## Crystals that contain tin compared by formation energy, volume per atom and density

None of the values below were measured. The formation energy, volume per atom and density of these 13 crystals that contain tin were calculated with PBEsol in VASP 6.6.1.

| crystal | structure | formation energy (eV/atom) | volume per atom (Å³) | density (g/cm³) |
|---|---|---|---|---|
| Ni4CuAgSn2 | P4/mmm | -0.14 | 13.5 | 9.914 |
| Sn2Pb2TeSe3 | I4/mmm | -0.42 | 28.8 | 7.323 |
| Sn5Pb5Te4S6 | Cm | -0.40 | 27.9 | 6.929 |
| NiCuSn2O6 | R3 | -1.21 | 11.1 | 6.787 |
| CaTiSnPbO6 | F-43m | -2.32 | 12.5 | 6.772 |
| TiCd2SnO6 | R3 | -1.92 | 12.4 | 6.508 |
| Zn2SnO4 | Cmmm | -1.57 | 11.8 | 6.326 |
| Ge4SnPb | P2_1 | 0.13 | 27.3 | 6.246 |
| SiGeSn2O8 | Cmmm | -1.95 | 10.4 | 6.226 |
| SrCdSnH2 | P3m1 | -0.34 | 18.4 | 5.779 |
| Zr3HfSn4S16 | P2/m | -0.94 | 23.0 | 4.324 |
| Si5Ge2SnC2 | R3m | 0.45 | 17.1 | 4.157 |
| GeSnTeS3 | P1 | -0.24 | 28.3 | 4.061 |

No clear pattern links formation energy and density among these crystals. Among the 4 crystals that contain germanium, the mean density is 5.173 g/cm³. For all the others it is 6.740 g/cm³. Ni4CuAgSn2 tops the list for density with 9.914 g/cm³, while GeSnTeS3 comes last with 4.061 g/cm³.